Crystals of space group R-3 that contain oxygen: density and mean nearest-neighbour distance

The table below gives the density and mean nearest-neighbour distance of 9 crystals of space group R-3 that contain oxygen, calculated with SevenNet-l3i5 in SevenNet 0.13.0.

\begin{tabular}{lrr}
\hline
crystal & density (g/cm³) & mean nearest-neighbour distance (Å) \\
\hline
Mg6TeSeO12 & 4.1 & 1.9334 \\
MgSnB2O6 & 4.3 & 1.5332 \\
Li2NbAsO6 & 4.6 & 1.9037 \\
Li2NbSbO6 & 4.9 & 2.0058 \\
Li2NbBiO6 & 5.8 & 1.9991 \\
ZnGeO3 & 6.0 & 1.9264 \\
La2MgMoO6 & 6.3 & 2.1263 \\
SrHfO3 & 6.9 & 2.1444 \\
AlFeBi2O6 & 8.3 & 2.0408 \\
\hline
\end{tabular}

The density and the mean nearest-neighbour distance tend to rise together: crystals with a higher density mostly show a larger mean nearest-neighbour distance. An exception can be seen in Li2NbAsO6, whose density (4.6 g/cm³) is higher than that of Mg6TeSeO12 (4.1 g/cm³), while its mean nearest-neighbour distance (1.9037 Å) is smaller than that of Mg6TeSeO12 (1.9334 Å). Another exception is ZnGeO3, whose density of 6.0 g/cm³ is higher than that of Li2NbSbO6 (4.9 g/cm³), while its mean nearest-neighbour distance (1.9264 Å) is nonetheless smaller than the value for Li2NbSbO6 (2.0058 Å). The mean nearest-neighbour distance ranges from 1.5332 Å for MgSnB2O6 to 2.1444 Å for SrHfO3.